Below are 15 point defects in crystals that contain sulfur. For each, the table gives defect formation energy and gap between filled and empty levels, calculated with r2SCAN+rVV10 in VASP.

```
crystal,crystal structure,defect,defect formation energy (eV),gap between filled and empty levels (eV)
CrPS4,C2/m,"P-on-Cr antisite, cell of 36 atoms",3.152,1.024
Ge2Sn2Se3S,Pm,"Se vacancy (site 4 of 6), cell of 31 atoms",2.365,0.729
NiPS3,C2/m,"S-on-Ni antisite, cell of 30 atoms",3.596,0.679
WMoSe2S2,P3m1,"Se vacancy (site 3 of 4), cell of 35 atoms",2.790,0.472
Mo4Te5S3,Cm,"Te vacancy (site 2 of 5), cell of 23 atoms",2.765,0.043
Mo4Se7S,P3m1,"H interstitial, cell of 37 atoms",1.226,0.000
Ge2SnSb6Te9S3,Cm,"Te-on-Sb antisite (site 2 of 4), cell of 42 atoms",1.150,0.000
W2Te2SeS,P3m1,"Te-on-W antisite (next to 3 S and 3 Te), cell of 24 atoms",4.266,0.000
Mo4Te4Se3S,P3m1,"Mo-on-Se antisite (site 3 of 3), cell of 48 atoms",5.066,0.000
GeSnTeS,R3m,"Te vacancy, cell of 27 atoms",2.121,0.000
PtSn2Se3S3,Cm,"Pt vacancy, cell of 35 atoms",5.292,0.000
PbSnS2,Amm2,"Sn-on-S antisite (1-fold site), cell of 24 atoms",3.651,0.000
TaReMo2S8,Pmm2,"Re interstitial, cell of 25 atoms",4.449,0.000
Ge3SnSe3S,Pm,"Sn vacancy, cell of 31 atoms",1.882,0.000
Mo4Te6SeS,P3m1,"S-on-Mo antisite (site 4 of 4), cell of 36 atoms",4.510,0.000
```

The Pt vacancy in PtSn2Se3S3 has the highest defect formation energy in the table, at 5.292 eV. The Te-on-Sb antisite in Ge2SnSb6Te9S3 has the lowest defect formation energy, at 1.150 eV. Compare gap between filled and empty levels with defect formation energy. No clear pattern emerges in this table. A mean defect formation energy of 1.879 eV holds for the 4 crystals that contain germanium. The remaining crystals average 3.706 eV.

All defects here are neutral. Energies refer to atoms exchanged with the pure elements.